For 7 crystals with the cubic perovskite structure that contain chlorine, the lattice parameter a, band gap and effective electron mass were calculated with PBE using VASP, and the results are collected below.

| crystal | a (Å) | band gap (eV) | electron mass (mₑ) |
|---|---|---|---|
| RbCdCl3 | 5.2822 | 1.759 | 0.24 |
| RbSnCl3 | 5.5931 | 0.938 | 0.19 |
| KPbCl3 | 5.6904 | 2.175 | 0.28 |
| KCdCl3 | 5.2565 | 1.789 | 0.25 |
| CsPbCl3 | 5.7160 | 2.177 | 0.28 |
| RbPbCl3 | 5.7036 | 2.188 | 0.28 |
| KCaCl3 | 5.3999 | 4.752 | 0.46 |

The effective electron mass mostly rises along with the band gap. Splitting the table helps here: 3 crystals contain potassium, with a mean effective electron mass of 0.33 mₑ, against 0.25 mₑ for the others.